Calculated formation energy and mean nearest-neighbour distance, crystals that contain titanium

We calculate formation energy and mean nearest-neighbour distance for 10 crystals that contain titanium with PW91, running VASP, and list the results below. The mean atomic mass is not a calculated result. It follows directly from the formula.

| crystal | mean atomic mass (u) | formation energy (eV/atom) | mean nearest-neighbour distance (Å) |
|---|---|---|---|
| Ti3TaW4 (Cmmm) | 132.49 | 0.00 | 2.73 |
| HfTiPb2O6 (Amm2) | 73.68 | −2.54 | 2.04 |
| ZrTiPb2O6 (P4mm) | 64.95 | −2.49 | 2.05 |
| TiSe (CsCl type) | 63.42 | −0.86 | 2.78 |
| SrTiSnPbO6 (Pmmm) | 55.74 | −2.32 | 2.16 |
| ZrHfTiO6 (P3m1) | 45.95 | −3.29 | 2.13 |
| Ti2VSi5Ge (I4mm) | 39.97 | −0.29 | 2.63 |
| TiAl (P-3m1) | 37.42 | −0.16 | 2.79 |
| ZrTi3N4 (Pm-3m) | 36.36 | −1.72 | 2.18 |
| NaTiO3 (P4mm) | 23.77 | −2.27 | 1.98 |

- Among these crystals, TiAl shows the largest mean nearest-neighbour distance (2.79 Å), while NaTiO3 shows the smallest (1.98 Å).
- The table shows the formation energy mostly following the mean nearest-neighbour distance: larger mean nearest-neighbour distance, higher formation energy.
- ZrHfTiO6 and NaTiO3 do not fit the tendency. With the larger mean nearest-neighbour distance (2.13 Å against 1.98 Å), ZrHfTiO6 still has the lower formation energy (−3.29 eV/atom against −2.27 eV/atom).